## Density of states near the Fermi level and defect formation energy for a set of tantalum vacancies

The table below lists the density of states near the Fermi level and defect formation energy of 9 tantalum vacancies, as calculated with PBE in VASP.

| crystal | crystal structure | defect | DOS within 0.4 eV of the Fermi level (states/eV per atom) | defect formation energy (eV) |
|---|---|---|---|---|
| Ta3Nb2C5 | R-3m | Ta vacancy (site 1 of 2), cell of 39 atoms | 0.31 | 4.20 |
| ZrTa5C6 | P-3m1 | Ta vacancy (site 1 of 3), cell of 35 atoms | 0.27 | 4.00 |
| Ta2NbCN2 | Pm | Ta vacancy (3-fold site), cell of 35 atoms | 0.29 | 5.05 |
| TaMoN | P4/nmm | Ta vacancy, cell of 23 atoms | 0.38 | 2.37 |
| TaNbC2 | P-6m2 | Ta vacancy, cell of 35 atoms | 0.60 | 4.08 |
| Ta5NbN6 | Cm | Ta vacancy (site 1 of 4), cell of 23 atoms | 0.27 | 4.80 |
| TaNb3C4 | Pm-3m | Ta vacancy, cell of 31 atoms | 0.34 | 4.65 |
| TaN | WC type | Ta vacancy, cell of 35 atoms | 0.20 | 1.06 |
| Ti3Ta3Si2C4 | P3m1 | Ta vacancy (site 1 of 3), cell of 47 atoms | 0.33 | 2.53 |

For this set of crystals, knowing the density of states near the Fermi level gives little indication of the defect formation energy. The defects are neutral, and their energies refer to atoms exchanged with the pure elements.